### Calculated volume per atom, effective electron mass and density for crystals that contain nitrogen

The values in the table were obtained from optB88-vdW calculations in CP2K and cover the volume per atom, effective electron mass and density of 7 crystals that contain nitrogen.

<table>
<tr><th>crystal</th><th>structure</th><th>volume per atom (Å³)</th><th>electron mass (mₑ)</th><th>density (g/cm³)</th></tr>
<tr><td>AgBiNF</td><td>P3m1</td><td>19.515</td><td>0.747</td><td>7.4</td></tr>
<tr><td>CuBiNF</td><td>P3m1</td><td>17.733</td><td>0.745</td><td>7.2</td></tr>
<tr><td>AlB3P2N2</td><td>Pmm2</td><td>13.504</td><td>0.555</td><td>2.3</td></tr>
<tr><td>AuBiNF</td><td>P3m1</td><td>19.362</td><td>0.445</td><td>9.4</td></tr>
<tr><td>ScInN2</td><td>R-3m</td><td>12.307</td><td>0.396</td><td>6.3</td></tr>
<tr><td>AlInB2N4</td><td>P3m1</td><td>9.487</td><td>0.395</td><td>4.8</td></tr>
<tr><td>Ag2AsPN4</td><td>I-4</td><td>12.330</td><td>0.270</td><td>6.4</td></tr>
</table>

Crystals with a larger effective electron mass mostly had a larger volume per atom as well. Against this tendency, CuBiNF had a larger effective electron mass than AuBiNF (0.745 mₑ against 0.445 mₑ) but a volume per atom that was smaller (17.733 Å³ against 19.362 Å³). Averaged over the 3 crystals that contain fluorine, the effective electron mass was 0.646 mₑ. For the other crystals, the mean was 0.404 mₑ.

Whether all of these crystals can be made was not settled by these calculations. Some of them exist only on paper.